Below are the calculated maximum shift of a host atom and outward shift of the neighbours of 8 point defects in crystals that contain chromium. All values come from SevenNet-0 calculations in SevenNet.

| crystal | crystal structure | defect | max. shift of a host atom (Å) | mean outward shift of neighbours (Å) |
|---|---|---|---|---|
| CrF3 | R-3c | Cr vacancy, cell of 31 atoms | 0.20 | 0.18 |
| LiCrO2 | C2/m | O vacancy, cell of 31 atoms | 0.25 | 0.09 |
| CrCuS2 | R3m | Cr-on-Cu antisite, cell of 28 atoms | 0.15 | -0.01 |
| TaCr3Ag2S8 | R-3m | Ag-on-S antisite (next to 1 Ag and 3 Cr), cell of 28 atoms | 0.55 | 0.25 |
| CrSi2 | P6_222 | Si vacancy, cell of 26 atoms | 0.19 | -0.04 |
| Li3CrO4 | Pmn2_1 | Li vacancy (site 2 of 2), cell of 31 atoms | 0.20 | 0.16 |
| Cr2CdS4 | spinel | Cr-on-Cd antisite, cell of 28 atoms | 0.15 | -0.15 |
| KCrS2 | R-3m | S vacancy, cell of 27 atoms | 0.24 | 0.24 |

The largest outward shift of the neighbours belongs to the Ag-on-S antisite in TaCr3Ag2S8 (0.25 Å). The smallest belongs to the Cr-on-Cd antisite in Cr2CdS4 (-0.15 Å). In general, the maximum shift of a host atom is larger where the outward shift of the neighbours is larger. The tendency fails for the Cr vacancy in CrF3 and the O vacancy in LiCrO2. Although the Cr vacancy in CrF3 has the larger outward shift of the neighbours, 0.18 Å against 0.09 Å, its maximum shift of a host atom of 0.20 Å is smaller than the 0.25 Å of the O vacancy in LiCrO2.